We use UPET 0.3.1 to calculate, with PET-OMat-S, the maximum zone-centre phonon frequencies without LO shift of 9 crystals of three elements. The table collects the results. The column of mean atomic mass needs no calculation. We read it off the formula.

```
crystal,structure,mean atomic mass (u),"max. phonon at Γ, no LO shift (cm⁻¹)"
HfMoS4,Cmmm,67,412.53
BaNiS3,P6_3/mmc,58,337.55
FeCo6Pt7,C2/m,127,236.29
PtWMo2,P4/mmm,143,212.47
ZrHfCu2,Pmma,99,224.79
Fe2Co3Pt,Cmmm,81,272.76
Al6SbAs5,P3m1,55,372.47
Ni2CuRu,P-6m2,71,277.36
NiCu3Pt2,P-3m1,107,269.85
```

Crystals with a higher maximum zone-centre phonon frequency without LO shift mostly have a lower mean atomic mass. Compare HfMoS4 and BaNiS3. The maximum zone-centre phonon frequency without LO shift of HfMoS4 is higher, 412.53 cm⁻¹ against 337.55 cm⁻¹, but its mean atomic mass is higher: 67 u against 58 u. HfMoS4 has the highest maximum zone-centre phonon frequency without LO shift in the table, 412.53 cm⁻¹, and PtWMo2 has the lowest maximum zone-centre phonon frequency without LO shift, 212.47 cm⁻¹. Splitting the table, we find a mean maximum zone-centre phonon frequency without LO shift of 247.84 cm⁻¹ among the 4 crystals that contain platinum and 324.94 cm⁻¹ among the remaining ones.